# Table of calculated minimum direct gaps for crystals that contain fluorine

Calculations with Quantum ESPRESSO at the revPBE level yielded the minimum direct gaps reported below for 6 crystals that contain fluorine. Structural relaxation preceded these calculations and was done with PBE. The column of mean atomic masses is derived from the formulas and is not a result of the calculations.

```
crystal          minimum direct gap (eV)  mean atomic mass (u)
Na2NiF6 (Fm-3m)                     1.41                    24
K2NiF6 (Fm-3m)                      1.55                    28
Cs2NiF6 (Fm-3m)                     1.64                    49
RbBiF6 (R-3)                        2.96                    51
LaOF (P4/nmm)                       4.63                    58
TaO2F (P4/mmm)                      2.59                    58
```

Across the table, the mean atomic mass generally follows the minimum direct gap: where the minimum direct gap is larger, the mean atomic mass is usually higher too. For RbBiF6 and TaO2F the tendency does not hold. With 2.96 eV, the minimum direct gap of RbBiF6 is larger than the 2.59 eV of TaO2F, yet its mean atomic mass, 51 u, is lower than 58 u.

The minimum direct gap ranges from 1.41 eV for Na2NiF6 to 4.63 eV for LaOF. Averaged over the 3 crystals that contain nickel, the minimum direct gap is 1.53 eV, compared with 3.39 eV for the others.